For 10 films that contain zirconium, we collect here the electron affinity, ionisation energy, minimum direct gap and surface energy as obtained from PBEsol calculations carried out in Quantum ESPRESSO 7.5.

| crystal | crystal structure | film | electron affinity (eV) | ionisation energy (eV) | minimum direct gap (eV) | surface energy (J/m²) |
|---|---|---|---|---|---|---|
| BaSrZr2O6(100) | I-42m | 5.8 Å | 1.377 | 5.104 | 3.797 | 1.01 |
| MgZr2O5(001) | Cmcm | 15.6 Å | 1.570 | 5.403 | 3.957 | 1.63 |
| Cs2ZrI6(111) | Fm-3m | 13.3 Å | 3.795 | 5.596 | 1.846 | 0.06 |
| ZrCu2WO6(11-20) | R-3 | 5.2 Å | 3.960 | 5.646 | 1.707 | 0.59 |
| ZrSiO4(101) | I4_1/a | 12.9 Å | 2.261 | 5.887 | 3.639 | 1.64 |
| Sr2ZrHfO6(100) | I4/m | 8.6 Å | 2.227 | 5.921 | 3.741 | 1.27 |
| BaZrS3(100) | Pnma | 14.2 Å | 4.807 | 5.961 | 1.154 | 0.58 |
| ZrHfO4(001) | P2/c | 7.9 Å | 2.505 | 5.984 | 3.479 | 1.29 |
| ZrTiO4(001) | P2/c | 5.1 Å | 3.315 | 5.987 | 2.671 | 1.10 |
| ZrBN2Cl(100) | I-4m2 | 7.8 Å | 4.059 | 6.419 | 2.454 | 0.69 |

Of all entries, ZrSiO4(101) shows the highest surface energy and Cs2ZrI6(111) the lowest. In most cases, a crystal with a larger minimum direct gap than another also has a higher surface energy. Not every pair follows this pattern. Although BaSrZr2O6(100) has a larger minimum direct gap than ZrHfO4(001), 3.797 eV versus 3.479 eV, its surface energy of 1.01 J/m² is lower than that of ZrHfO4(001), which is 1.29 J/m².